The table below lists the minimum direct gaps of 9 crystals of space group P-3m1, calculated with r2SCAN+rVV10 in VASP 6.6.1. These values refer to structures relaxed beforehand with PBE+D3(BJ). Note that the mean atomic mass column comes from the chemical formula, not from the calculations.

| crystal | minimum direct gap (eV) | mean atomic mass (u) |
|---|---|---|
| HfSn3Se8 | 0.436 | 97.2 |
| ZrHf2S6 | 1.733 | 71.2 |
| WMoSe4 | 1.426 | 99.3 |
| GeSn4Se10 | 0.736 | 89.1 |
| HfTiO4 | 2.856 | 48.4 |
| Hf3SnO8 | 2.809 | 65.2 |
| WMoS4 | 1.636 | 68.0 |
| ZrHfO4 | 4.891 | 55.6 |
| WMoO4 | 1.415 | 57.3 |

As a rule, though not without exceptions, a larger minimum direct gap goes together with a lower mean atomic mass in this table. This does not hold for ZrHf2S6 and WMoO4. Although the minimum direct gap of ZrHf2S6 is larger (1.733 eV compared with 1.415 eV), its mean atomic mass is higher (71.2 u compared with 57.3 u). A comparison of WMoSe4 with GeSn4Se10 also runs against the trend. With 1.426 eV against 0.736 eV, WMoSe4 has the larger minimum direct gap, but its mean atomic mass of 99.3 u is higher than that of GeSn4Se10, which is 89.1 u. For the 4 crystals that contain oxygen, the minimum direct gap averages 2.993 eV. The remaining crystals average 1.193 eV.